### A table of calculated ionisation energy, minimum direct gap and mean nearest-neighbour distance for films with (11-20) faces that contain antimony

Using VASP and PBE, we determined the ionisation energy, minimum direct gap and mean nearest-neighbour distance of 7 films with (11-20) faces that contain antimony. The table summarizes these results.

| crystal | crystal structure | film | ionisation energy (eV) | minimum direct gap (eV) | mean nearest-neighbour distance (Å) |
|---|---|---|---|---|---|
| AlGaIn2Sb4(11-20) | R3m | 6.8 Å | 4.694 | 0.5 | 2.7534 |
| Al4GaSb5(11-20) | R3m | 8.8 Å | 4.793 | 1.2 | 2.6836 |
| Al2GaSb3(11-20) | P3m1 | 8.8 Å | 4.751 | 1.1 | 2.6825 |
| Al2SbP(11-20) | R3m | 12.4 Å | 4.866 | 1.1 | 2.4477 |
| AlGa2Sb3(11-20) | P3m1 | 8.8 Å | 4.641 | 1.0 | 2.6816 |
| AlGaInSb3(11-20) | P3m1 | 4.5 Å | 4.924 | 1.3 | 2.6814 |
| CsSbF6(11-20) | R-3 | 4.1 Å | 9.273 | 5.3 | 2.0599 |

The data showed a general tendency for the ionisation energy to be lower where the mean nearest-neighbour distance was larger. Against this tendency, the mean nearest-neighbour distance of Al4GaSb5(11-20) (2.6836 Å) exceeded that of AlGa2Sb3(11-20) (2.6816 Å), while the ionisation energy of Al4GaSb5(11-20), at 4.793 eV, was higher than that of AlGa2Sb3(11-20), at 4.641 eV.